Band gap and volume per atom for crystals of space group R-3

The table lists the band gap and volume per atom of 11 crystals of space group R-3. All values were calculated with r2SCAN+D3(BJ) in VASP.

```
crystal    band gap (eV)  volume per atom (Å³)
LaI3               3.312                48.149
BiI3               2.748                43.562
AsI3               2.363                38.570
SbI3               2.277                41.633
S                  2.200                23.108
PI3                2.151                39.596
AgBiP2Se6          1.666                25.548
CdPSe3             1.661                24.683
Se                 1.460                27.283
SiSbTe3            0.739                32.349
VSn2Se6            0.000                24.181
```

In most cases, where the volume per atom is larger, the band gap is larger. Compare SiSbTe3 and S. SiSbTe3 has the larger volume per atom, 32.349 Å³ against 23.108 Å³. Its band gap, 0.739 eV, is still smaller than the 2.200 eV of S. The 5 crystals that contain iodine have a mean volume per atom of 42.302 Å³. The rest average 26.192 Å³.